Films with (11-20) faces that contain tellurium: surface energy, mean nearest-neighbour distance and minimum direct gap

Given below are surface energy, mean nearest-neighbour distance and minimum direct gap of 18 films with (11-20) faces that contain tellurium, as calculated with r2SCAN using VASP.

```
crystal            crystal structure    film  surface energy (J/m²)  mean nearest-neighbour distance (Å)  minimum direct gap (eV)
CdSiTeC(11-20)                   R3m   7.8 Å                    0.5                                2.067                      0.9
Zn3Te2Se(11-20)                 P3m1   6.4 Å                    0.3                                2.503                      2.3
ZnHgTeSe(11-20)                 P3m1  12.9 Å                    0.2                                2.528                      1.0
MgHgTeSe(11-20)                  R3m   4.4 Å                    0.2                                2.595                      2.4
MgHg2Te2S(11-20)                P3m1   6.7 Å                    0.2                                2.603                      1.4
Ge2TeSe(11-20)                   R3m   4.1 Å                    0.2                                2.609                      1.4
ZnCd4Te4Se(11-20)                R3m   4.5 Å                    0.2                                2.657                      2.4
Cd2TeSe(11-20)                  P3m1   8.9 Å                    0.2                                2.661                      1.9
MgCd2Te2Se(11-20)               P3m1   6.7 Å                    0.3                                2.673                      2.2
GeSnTeSe(11-20)                  R3m   8.4 Å                    0.2                                2.692                      1.1
CdPbTeSe(11-20)                  R3m   4.3 Å                    0.2                                2.700                      2.4
SnPb4TeS4(11-20)                 R3m   4.2 Å                    0.2                                2.724                      1.6
HgCdTe2(11-20)                  P3m1   4.6 Å                    0.2                                2.753                      2.2
MgCdTe2(11-20)                  P3m1   9.2 Å                    0.3                                2.760                      2.5
CdHg2Te3(11-20)                 P3m1   9.2 Å                    0.2                                2.778                      1.2
CdTe(11-20)                 wurtzite   9.2 Å                    0.2                                2.787                      2.1
CdPb4Te4S(11-20)                 R3m   6.6 Å                    0.4                                2.854                      0.6
SnPb4Te5(11-20)                 R-3m   9.1 Å                    0.3                                3.038                      1.1
```

In this table, the surface energy does not follow the minimum direct gap in any clear way. The mean minimum direct gap is 1.2 eV for the 3 crystals that contain sulfur and 1.8 eV for all others.